Below are 9 crystals of space group P-4m2 with their mean nearest-neighbour distance and band gap. All values were calculated with PW91 using VASP 6.6.1.

| crystal | mean nearest-neighbour distance (Å) | band gap (eV) |
|---|---|---|
| LaTaO4 | 2.17 | 2.033 |
| GeSn3 | 2.76 | 0.000 |
| GaInN2 | 2.04 | 0.195 |
| GaAlAs2 | 2.48 | 0.855 |
| YTaO4 | 2.11 | 2.363 |
| AlBN2 | 1.70 | 3.090 |
| Sc2PdPtSb2 | 2.76 | 0.277 |
| ScTaO4 | 2.02 | 2.556 |
| Si7Ge8Sn | 2.45 | 0.340 |

On the whole, a larger band gap goes along with a smaller mean nearest-neighbour distance in this table. Compare GaAlAs2 with GaInN2. Although the band gap of GaAlAs2 is larger (0.855 eV against 0.195 eV), its mean nearest-neighbour distance is larger, at 2.48 Å against 2.04 Å. On average, the band gap is 2.317 eV for the 3 crystals that contain oxygen and 0.793 eV for the rest. Here the band gap falls steadily as one element moves down its group: ScTaO4 2.556 eV, YTaO4 2.363 eV, LaTaO4 2.033 eV. At 3.090 eV, the band gap of AlBN2 is the largest band gap here. The smallest band gap is that of GeSn3, at 0.000 eV.